Calculated minimum optical phonon frequency and elastic constant C13 for crystals that contain aluminium

For this comparison I took 16 crystals that contain aluminium and calculated their minimum optical phonon frequency and elastic constant C13 with MACE-MPA-0, using MACE 0.3.16. No calculation lies behind the mean atomic mass. The formula fixes it.

```
crystal      structure  min. optical phonon at Γ (cm⁻¹)  C13 (GPa)  mean atomic mass (u)
TiAlCu2           P4mm                              154      115.0                 50.49
Ti4AlN5           R-3m                              112      144.8                 28.85
MgHfAl2O6        P-3m1                              109      155.7                 35.28
NbAl2Co          I-4m2                              106      113.7                 51.45
Sc2Al2InN5        R-3m                               97       99.9                 32.87
AlAs          wurtzite                               86       53.1                 50.95
AlCuAg            P3m1                               77       63.1                 66.13
TaCrAlC         P6_3mc                               68      119.7                 67.98
AlPd2Si2         P-3m1                               57      108.8                 59.20
ScTa2AlO8          I-4                               50       96.0                 46.82
La2MnAlO6       P4/mmm                               49      128.4                 45.57
Ti7Al4Ru3         P4mm                               48      115.8                 53.30
Zr3Ta3Al2C4       P3m1                               45      120.0                 76.54
Al4Ag3             R3m                               39       61.2                 61.65
AlAuTe2          P-3m1                               33       48.9                119.79
Cs2AlAuI6       P4/mmm                             -149       10.2                125.12
```

As a rule of thumb, the mean atomic mass and the minimum optical phonon frequency pull in opposite directions here: where the mean atomic mass is higher, the minimum optical phonon frequency tends to be lower. The rule does not hold for TiAlCu2 compared with Sc2Al2InN5. Its mean atomic mass is higher (50.49 u versus 32.87 u), but its minimum optical phonon frequency is higher (154 cm⁻¹ versus 97 cm⁻¹). Likewise, NbAl2Co has a higher mean atomic mass than La2MnAlO6 (51.45 u and 45.57 u), while the minimum optical phonon frequency of NbAl2Co, 106 cm⁻¹, is higher than the 49 cm⁻¹ of La2MnAlO6. In the phonon table, a negative frequency marks an imaginary one, and it tells me that the structure is not stable in this form.